A table of band gaps for crystals of three elements

Using GPAW with SCAN, we calculated the band gaps of 8 crystals of three elements. The results are tabulated here. Prior to these calculations, the geometries were relaxed using PBE. No calculation enters the mean atomic mass, which is fixed by the formula.

```
crystal          structure  band gap (eV)  mean atomic mass (u)
CdPbAs2              P-4m2          0.000                 117.4
ZrHfC2              P4/mmm          0.000                  73.4
SrZrO3    cubic perovskite          3.885                  45.4
Al8SbP7                 Cm          0.795                  34.7
MgZnO2                 R3m          2.065                  30.4
Si5GeSn2               R3m          0.203                  56.3
WMoO6                 P4mm          0.477                  47.0
Li2HfO3               C2/c          4.906                  40.1
```

The 4 crystals that contain oxygen have a mean band gap of 2.833 eV, the others 0.249 eV. The data show a tendency for band gap to be smaller where mean atomic mass is higher. Compared with Al8SbP7, SrZrO3 has a higher mean atomic mass (45.4 u versus 34.7 u) and yet a larger band gap (3.885 eV versus 0.795 eV).